Mean nearest-neighbour distance, electron affinity, minimum direct gap and ionisation energy of films that contain arsenic

The following table holds calculated values. It gives the mean nearest-neighbour distance, electron affinity, minimum direct gap and ionisation energy for 7 films that contain arsenic. The calculations used PBE in VASP 6.6.1.

| crystal | crystal structure | film | mean nearest-neighbour distance (Å) | electron affinity (eV) | minimum direct gap (eV) | ionisation energy (eV) |
|---|---|---|---|---|---|---|
| In2AsP(110) | I-42d | 4.3 Å | 2.5492 | 3.57 | 1.7 | 5.251 |
| Al5Ga5In5Sb6As9(010) | – | 10 Å, Sb at the surface | 2.5415 | 4.08 | 0.4 | 4.356 |
| AlGaInAs3(010) | Imm2 | 8.3 Å | 2.5057 | 3.93 | 1.1 | 5.007 |
| AlAs(110) | – | 10 Å, As at the surface | 2.4634 | 4.51 | 1.3 | 5.327 |
| Ga5SbAs2P2(11-20) | R3m | 8.1 Å | 2.4290 | 3.95 | 1.2 | 4.952 |
| TiTl2As2S6(10-10) | P-3 | 11.4 Å | 2.4173 | 3.91 | 1.0 | 4.928 |
| Al5AsP4(11-20) | R3m | 3.9 Å | 2.3167 | 3.74 | 2.3 | 5.951 |

No crystal in the table has a minimum direct gap above that of Al5AsP4(11-20), which is 2.3 eV. None has a minimum direct gap below that of Al5Ga5In5Sb6As9(010), which is 0.4 eV. Crystals with a higher ionisation energy mostly have a larger minimum direct gap as well.

AlGaInAs3(010) and Ga5SbAs2P2(11-20) form an exception. AlGaInAs3(010) has the higher ionisation energy of the two, with 5.007 eV against 4.952 eV. Its minimum direct gap, however, is smaller, with 1.1 eV against 1.2 eV. The 3 crystals that contain phosphorus have a mean minimum direct gap of 1.7 eV. The remaining crystals have a mean of 1.0 eV.